# Values of density of states near the Fermi level and formation energy in crystals that contain barium

For 10 crystals that contain barium, we calculated the density of states near the Fermi level and formation energy with PBE, using Quantum ESPRESSO. The results are collected in the table below.

| crystal | structure | DOS within 0.2 eV of the Fermi level (states/eV per atom) | formation energy (eV/atom) |
|---|---|---|---|
| Ba2TiMoO6 | Fm-3m | 0.35 | -2.74 |
| Ba2VAlO6 | P4/mmm | 0.11 | -2.68 |
| BaNb2PbO6 | P4/mmm | 0.30 | -2.40 |
| BaSrRu2O6 | Imm2 | 0.37 | -1.75 |
| Ba2CoNiSe4 | P4mm | 0.65 | -1.11 |
| BaNiCuP2 | I-4m2 | 0.62 | -0.65 |
| BaPbP | P-6m2 | 0.37 | -0.54 |
| BaNiCuSb2 | I-4m2 | 0.43 | -0.47 |
| BaCa5 | C2/m | 1.30 | 0.02 |
| Ba3Ca | Fm-3m | 1.65 | 0.03 |

As a rule, though not a strict one, the density of states near the Fermi level increases along with the formation energy. One departure concerns BaPbP and Ba2CoNiSe4. With -0.54 eV/atom, BaPbP has a higher formation energy than Ba2CoNiSe4 with -1.11 eV/atom, but its density of states near the Fermi level is lower: 0.37 states/eV per atom compared with 0.65 states/eV per atom.